## Computed maximum zone-centre phonon frequency without LO shift and formation energy for a set of crystals that contain titanium

Using UPET, we computed the maximum zone-centre phonon frequency without LO shift and formation energy of 12 crystals that contain titanium at the PET-MAD-S 1.6 level. The results are listed in the table.

```
crystal     structure  max. phonon at Γ, no LO shift (cm⁻¹)  formation energy (eV/atom)
TiTaSi2Ge2       F222                                 372.6                     -0.3933
TiNbC             R3m                                 650.8                     -0.7008
Ti3AlSi2     P6_3/mmc                                 454.2                     -0.3124
ZrHfTi2N4       I-4m2                                 546.1                     -1.9324
TiN         NiAs type                                 718.3                     -1.9051
Hf2Ti6CN3        C2/m                                 646.7                     -1.2650
TiNbC            P3m1                                 603.2                     -0.7332
Ti3Al        P6_3/mmc                                 305.3                     -0.3216
ZrTi2NbSi8       Amm2                                 457.3                     -0.5463
TiTaNb5Ru7       Amm2                                 249.1                     -0.3554
Ti3NbN4        P4/mmm                                 552.9                     -1.7740
Ti3Ru2W        P4/mmm                                 345.2                     -0.5625
```

Values of the formation energy span the interval between -1.9324 eV/atom, found for ZrHfTi2N4, and -0.3124 eV/atom, found for Ti3AlSi2. The formation energy and the maximum zone-centre phonon frequency without LO shift are inversely correlated: where the formation energy is higher, the maximum zone-centre phonon frequency without LO shift is usually lower.

For TiNbC (R3m) and ZrHfTi2N4 the trend is reversed: TiNbC (R3m) has the higher formation energy of the two (-0.7008 eV/atom against -1.9324 eV/atom), while its maximum zone-centre phonon frequency without LO shift is higher (650.8 cm⁻¹ against 546.1 cm⁻¹). Separating the 4 crystals that contain nitrogen from the rest gives mean values of the formation energy of -1.7191 eV/atom and -0.4907 eV/atom, respectively.